**Minimum direct gap, volume per atom and density of crystals that contain boron**

In this experiment 7 crystals that contain boron were calculated with RPBE+D3 in VASP 6.6.1, and their minimum direct gap, volume per atom and density are set out below. The mean atomic mass is fixed by the composition and is not an outcome of the calculations.

| crystal | structure | minimum direct gap (eV) | mean atomic mass (u) | volume per atom (Å³) | density (g/cm³) |
|---|---|---|---|---|---|
| InBP2 | P-4m2 | 0.520 | 46.9 | 17.879 | 4.4 |
| AlB3As4 | P-43m | 0.879 | 44.9 | 16.224 | 4.6 |
| B2SbAs | P-4m2 | 0.921 | 54.6 | 16.072 | 5.6 |
| AlBP2 | P-4m2 | 0.835 | 24.9 | 15.858 | 2.6 |
| GaBP2 | P-4m2 | 0.805 | 35.6 | 15.749 | 3.8 |
| KBH4 | F-43m | 6.577 | 9.0 | 13.066 | 1.1 |
| InB3N4 | P-43m | 3.437 | 25.4 | 8.139 | 5.2 |

No crystal in the table exceeds B2SbAs in density (5.6 g/cm³), and none falls below KBH4 (1.1 g/cm³). Sorting the table by density shows the mean atomic mass increasing for the most part.

The tendency fails for InB3N4 relative to InBP2: the density is higher for InB3N4 (5.2 g/cm³, as against 4.4 g/cm³), whereas the mean atomic mass is lower (25.4 u, as against 46.9 u). InBP2 has heavier atoms than InB3N4, yet it is less dense. The reason is that each atom occupies more space, 17.879 Å³ as opposed to 8.139 Å³. Each step down the group gives a higher value of density: AlBP2 2.6 g/cm³, GaBP2 3.8 g/cm³, InBP2 4.4 g/cm³.